Estimated Vickers hardness, longitudinal speed of sound, transverse speed of sound and formation energy in crystals of space group Cm

The table lists the estimated Vickers hardness, longitudinal speed of sound, transverse speed of sound and formation energy of 11 crystals of space group Cm, calculated with PET-OMat-S in UPET.

| crystal | estimated Vickers hardness (GPa) | longitudinal speed of sound (km/s) | transverse speed of sound (km/s) | formation energy (eV/atom) |
|---|---|---|---|---|
| AlIn4Sb5 | 2.88 | 3.6 | 1.92 | -0.1137 |
| Al5Ga6InSb9As3 | 4.38 | 4.3 | 2.47 | -0.1885 |
| SiGe3Sn2 | 5.14 | 4.4 | 2.63 | 0.0656 |
| Al5GaSb3P3 | 4.74 | 5.3 | 2.94 | -0.2769 |
| AlGaIn4N6 | 10.47 | 6.1 | 3.34 | -0.2648 |
| Al3Ga2As3P2 | 6.34 | 5.8 | 3.35 | -0.4597 |
| AlIn2N3 | 10.60 | 6.3 | 3.45 | -0.4164 |
| Si5Ge5SnC | 7.87 | 5.9 | 3.51 | 0.1232 |
| Si5Ge3SnC3 | 10.39 | 6.7 | 3.99 | 0.2893 |
| Al4Ga4AsN7 | 13.03 | 7.5 | 4.29 | -0.7476 |
| Si2GeC2 | 18.07 | 8.8 | 5.43 | 0.1147 |

Of the crystals listed, Si5Ge3SnC3 has the highest formation energy (0.2893 eV/atom) and Al4Ga4AsN7 the lowest (-0.7476 eV/atom). The values show no systematic dependence of the estimated Vickers hardness on the formation energy.